## A comparison of density of states near the Fermi level and mean nearest-neighbour distance across sheets that contain sulfur

The following table lists 12 sheets that contain sulfur together with their density of states near the Fermi level and mean nearest-neighbour distance, values that were obtained from PBE+D3(BJ) calculations carried out in GPAW 26.7.0.

```
crystal                            form  DOS within 0.2 eV of the Fermi level (states/eV per atom)  mean nearest-neighbour distance (Å)
Hf4Te4SeS3                 single layer                                                        0.2                                2.664
TaTeS                parallel, S over S                                                        0.7                                2.577
TiTeS                          2 layers                                                        0.4                                2.523
TaSeS               parallel, Se over S                                                        0.8                                2.512
Ta2SiS2                    single layer                                                        0.3                                2.505
TiSeS                          2 layers                                                        0.2                                2.454
Hf2VS6                         2 layers                                                        0.5                                2.453
VS2         parallel, S over a deeper S                                                        0.7                                2.338
LuVS6                          2 layers                                                        0.3                                2.276
ZnAl2S4                    single layer                                                        0.2                                2.273
V2AsPS6                    single layer                                                        0.5                                2.235
B2TeS2            turned 180°, S over S                                                        0.3                                2.044
```

The density of states near the Fermi level offers little guidance as to the mean nearest-neighbour distance here, since the two show no clear connection across the table. Within this set, Hf4Te4SeS3 has the largest mean nearest-neighbour distance, at 2.664 Å, whereas B2TeS2 has the smallest mean nearest-neighbour distance, at 2.044 Å.